**Crystals of space group I4/mmm, volume per atom, Fermi velocity and density of states near the Fermi level**

I ran optB88-vdW calculations in VASP 6.6.1 for 12 crystals of space group I4/mmm, and the table collects their volume per atom, Fermi velocity and density of states near the Fermi level.

| crystal | volume per atom (Å³) | mean Fermi velocity (×10⁵ m/s) | DOS within 0.2 eV of the Fermi level (states/eV per atom) |
|---|---|---|---|
| Au | 18.2 | 13.71 | 0.29 |
| Cu2Pt | 13.2 | 7.87 | 0.37 |
| NbGe2 | 16.6 | 6.62 | 0.33 |
| Hf2Ag | 20.5 | 4.64 | 0.43 |
| NiCu2 | 11.5 | 4.46 | 0.67 |
| Zr2Ag | 21.3 | 4.05 | 0.64 |
| AlNi2 | 11.6 | 3.91 | 0.63 |
| AuPt2 | 16.5 | 3.37 | 1.34 |
| AgPt2 | 16.3 | 3.23 | 1.22 |
| PdPt2 | 15.6 | 3.19 | 2.00 |
| Ni | 10.9 | 3.18 | 1.42 |
| Ti2Ag | 17.1 | 3.05 | 0.81 |

Sorting by density of states near the Fermi level puts the crystals roughly, but not exactly, in order of falling Fermi velocity. One case against the trend: for NiCu2 the density of states near the Fermi level is 0.67 states/eV per atom and the Fermi velocity is 4.46 ×10⁵ m/s, for AlNi2 the density of states near the Fermi level is 0.63 states/eV per atom and the Fermi velocity is 3.91 ×10⁵ m/s. The higher density of states near the Fermi level here comes with the higher Fermi velocity.

I find a steady drop in density of states near the Fermi level along Ti2Ag 0.81 states/eV per atom, Zr2Ag 0.64 states/eV per atom, Hf2Ag 0.43 states/eV per atom, as one element moves down its group. Of all entries, PdPt2 has the highest density of states near the Fermi level, at 2.00 states/eV per atom, and Au has the lowest, at 0.29 states/eV per atom.